This table holds calculated volume per atom, longitudinal speed of sound and bulk modulus for 7 crystals that contain mercury. The method was PET-OMat-S, and the program was UPET 0.3.1. The mean atomic mass is not a calculated result but follows from the formula.

```
crystal     structure  volume per atom (Å³)  longitudinal speed of sound (km/s)  bulk modulus (GPa)  mean atomic mass (u)
Hg3As2          Pn-3m                28.359                               2.245               41.73                150.32
BaHg        CsCl type                37.674                               2.390               24.08                168.96
Hg5SeS4            Cm                27.718                               3.091               47.38                121.02
Zn3CdHgTe5         Cm                32.184                               3.251               38.51                114.71
CdHgSeS          P3m1                28.438                               3.282               46.81                106.01
ZnHgTeS          P3m1                28.193                               3.286               44.88                106.41
HgIr3N          Pm-3m                14.467                               3.998              233.19                158.25
```

Bulk modulus and volume per atom tend to move in opposite directions in this table. An exception is CdHgSeS. Its bulk modulus, 46.81 GPa, is higher than that of Hg3As2, 41.73 GPa, but its volume per atom, 28.438 Å³, is larger than the 28.359 Å³ of Hg3As2.